This table presents the mean nearest-neighbour distance, band gap and density of 8 crystals that contain aluminium. The values were computed with MS2 using VASP. The column for mean atomic mass follows from the formula of each crystal and does not depend on the calculations.

```
crystal       structure  mean nearest-neighbour distance (Å)  band gap (eV)  density (g/cm³)  mean atomic mass (u)
ScAl2N3            P3m1                                 1.92           3.06              3.3                  23.5
Al2Ni         CdI2 type                                 2.45           0.00              4.6                  37.6
AlIn3Sb4          P-43m                                 2.74           0.50              5.4                 107.3
InAlN2             P3m1                                 1.95           0.99              5.5                  42.5
AlGaBiAs     I2_12_12_1                                 2.53           0.27              5.9                  95.2
NbAl3Ni2         P4/mmm                                 2.53           0.00              6.1                  48.5
BeAlNi2         Heusler                                 2.37           0.00              6.2                  38.3
TiNb3Al4Ru8        R-3m                                 2.63           0.00              9.0                  77.7
```

Among the crystals in the table, AlIn3Sb4 has the largest mean nearest-neighbour distance, at 2.74 Å, while ScAl2N3 has the smallest, at 1.92 Å. As a rule, those crystals whose mean atomic mass is higher also have a mean nearest-neighbour distance that is larger. An exception is InAlN2 compared with Al2Ni. Its mean atomic mass is higher: 42.5 u versus 37.6 u. Its mean nearest-neighbour distance is smaller: 1.95 Å versus 2.45 Å.